Here we collect the bulk modulus and density of states near the Fermi level of 9 crystals of space group Imm2. Every value was calculated with r2SCAN, using the unnamed plane-wave code.

| crystal | bulk modulus (GPa) | DOS within 0.2 eV of the Fermi level (states/eV per atom) |
|---|---|---|
| TaNbN2 | 343.89 | 0.040 |
| TaVN2 | 349.63 | 0.066 |
| Cu2SiTe3 | 58.46 | 0.114 |
| ScAu7Pt | 152.75 | 0.404 |
| In2AuSb3 | 47.24 | 0.430 |
| VMoN2 | 364.75 | 0.477 |
| ZrAu7Pt | 151.34 | 0.500 |
| VWN2 | 379.21 | 0.506 |
| TiAu7Pt | 131.53 | 0.582 |

For these crystals, the bulk modulus and the density of states near the Fermi level appear to vary independently of each other. No crystal here goes above the density of states near the Fermi level of TiAu7Pt, which is 0.582 states/eV per atom, or below that of TaNbN2, which is 0.040 states/eV per atom.